The following 7 point defects in crystals that contain copper are shown with density of states near the Fermi level, change in volume per atom, distance to the site's neighbours and maximum atomic spin moment. The calculations used PBEsol and were run in VASP.

\begin{tabular}{lrrrrrr}
\hline
crystal & crystal structure & defect & DOS within 0.4 eV of the Fermi level (states/eV per atom) & change in volume (\%) & mean distance to neighbours (Å) & max. spin moment of an atom (μB) \\
\hline
CoCuPt & P3m1 & 11.1\% Ru & 1.02 & 0.87 & 2.624 & 1.763 \\
Ta4Co6CuRh & Cm & 16.7\% Fe & 1.25 & 0.47 & 2.577 & 1.507 \\
Co3Cu2 & P-3m1 & 16.7\% Ru & 0.85 & 3.76 & 2.517 & 1.603 \\
NiCu3 & Cu3Au type & 8.33\% Mn & 0.47 & 0.93 & 2.512 & 3.347 \\
CoCu2 & I4/mmm & 5.56\% Fe & 0.86 & -0.05 & 2.498 & 2.544 \\
Co2Cu & P-3m1 & 4.17\% Fe & 0.90 & 0.23 & 2.497 & 2.484 \\
CrCuSe2 & R3m & 14.3\% Co & 0.36 & -0.49 & 2.367 & 2.961 \\
\hline
\end{tabular}

The maximum atomic spin moment ranges from 1.507 μB for Ta4Co6CuRh with 16.7% Fe to 3.347 μB for NiCu3 with 8.33% Mn. In general, the larger the maximum atomic spin moment, the lower the density of states near the Fermi level. Not every pair fits. For Co2Cu with 4.17% Fe the maximum atomic spin moment is 2.484 μB, for Co3Cu2 with 16.7% Ru it is 1.603 μB, so Co2Cu with 4.17% Fe has the larger maximum atomic spin moment. Its density of states near the Fermi level, 0.90 states/eV per atom, is still higher than that of Co3Cu2 with 16.7% Ru, 0.85 states/eV per atom.